**Crystals of space group Pm-3m that contain oxygen and their calculated lattice parameter a and bulk modulus**

Below, lattice parameter a and bulk modulus for 10 crystals of space group Pm-3m that contain oxygen. All of it was calculated in MACE at the MACE-MPA-0 level.

```
crystal	a (Å)	bulk modulus (GPa)
Cd4S3O	5.3363	83.33
Ca3PbO	4.9062	53.48
NbO	4.2490	246.46
Sr3NiO4	5.0263	86.50
MnZn3O4	4.3919	166.88
Yb3SnO	4.7905	68.52
Ca3MnO4	4.7617	111.81
Zn3CdO4	4.4718	154.53
Sc4O	4.5662	74.45
Ca3SiO	4.7665	56.29
```

On the whole, the crystals with a higher bulk modulus are the ones with a smaller lattice parameter a. Cd4S3O breaks this: its bulk modulus is higher than that of Ca3SiO, 83.33 GPa against 56.29 GPa, yet its lattice parameter a is larger, 5.3363 Å against 4.7665 Å. Looking at bulk modulus, the range runs from 53.48 GPa for Ca3PbO up to 246.46 GPa for NbO.